### Crystals that contain tungsten: density and volume per atom

For 8 crystals that contain tungsten, the table gives the density and volume per atom as calculated with r2SCAN in VASP. Unlike the other columns, the mean atomic mass is not a calculated result but follows from the formula.

| crystal | mean atomic mass (u) | density (g/cm³) | volume per atom (Å³) |
|---|---|---|---|
| TaWO4 (Cmmm) | 71.46 | 10.37 | 11.4 |
| NbW2C3 (P-6m2) | 82.77 | 11.08 | 12.4 |
| NbWSiC (Pmm2) | 79.21 | 9.63 | 13.7 |
| NiWMo (P3m1) | 112.83 | 13.08 | 14.3 |
| TaW3Mo2 (Cm) | 154.06 | 15.83 | 16.2 |
| TaW6 (R-3) | 183.43 | 18.80 | 16.2 |
| W5S8 (C2/m) | 90.44 | 8.69 | 17.3 |
| TiVW2S8 (Cmm2) | 60.25 | 5.38 | 18.6 |

- The density ranges from 5.38 g/cm³ for TiVW2S8 to 18.80 g/cm³ for TaW6.
- Where the mean atomic mass is higher, the density tends to be higher too.
- Compare W5S8 and TaWO4. The mean atomic mass of W5S8 is higher, 90.44 u against 71.46 u, but its density is lower: 8.69 g/cm³ against 10.37 g/cm³.
- Although the atoms of W5S8 are heavier than those of TaWO4, they occupy more space: 17.3 Å³ per atom compared with 11.4 Å³. Density is mean atomic mass over volume per atom, so this difference in volume makes W5S8 the less dense crystal.
- On average, the density is 15.00 g/cm³ for the 3 crystals that contain tantalum and 9.57 g/cm³ for the others.